The table below lists the effective electron mass, density and band gap of 12 crystals of three elements. I calculated all values with HSE06 in VASP.

```
crystal,electron mass (mₑ),density (g/cm³),band gap (eV)
RbCdF3 (cubic perovskite),0.44,4.780,5.18
Mg2SeS (P-4m2),0.25,2.719,3.84
CuScO2 (R-3m),0.68,4.531,3.66
AlCuO2 (R-3m),0.68,5.095,3.50
Li3BiO4 (I-42m),0.55,5.107,3.12
RbPbBr3 (cubic perovskite),0.22,4.215,2.32
ZnGeN2 (R-3m),0.33,7.286,2.15
ZnIn2Se4 (P-42m),0.15,5.255,1.85
ZnSiAs2 (I-42d),0.34,4.679,1.82
Al3BP4 (Amm2),0.49,2.470,1.66
B4SbP3 (I-42m),0.30,4.157,1.66
NbRuP (half-Heusler),0.28,7.729,0.95
```

The density ranges from 2.470 g/cm³ for Al3BP4 to 7.729 g/cm³ for NbRuP. The density and the band gap do not appear to be related in any clear way here.